The table lists the elastic constant C44 and density of states near the Fermi level of 10 crystals with the Heusler structure, calculated with vdW-DF-cx in SIESTA.

```
crystal  C44 (GPa)  DOS within 0.2 eV of the Fermi level (states/eV per atom)
Zn2AgAu       91.2                                                       0.23
Ni2AgSn       86.6                                                       0.59
LiIn2Ir       73.5                                                       0.38
LuTlCu2       69.2                                                       0.31
LiIn2Rh       66.8                                                       0.38
Cd2AgAu       66.1                                                       0.24
Li2CuSb       56.2                                                       0.32
LiIn2Pt       55.9                                                       0.24
Li2AgAu       42.1                                                       0.26
LiLuCu2       15.5                                                       0.67
```

Zn2AgAu has the highest elastic constant C44, 91.2 GPa, and LiLuCu2 the lowest, 15.5 GPa. The density of states near the Fermi level does not follow the elastic constant C44 in any clear way here. The 6 crystals that contain lithium have a mean elastic constant C44 of 51.7 GPa, the others one of 78.3 GPa.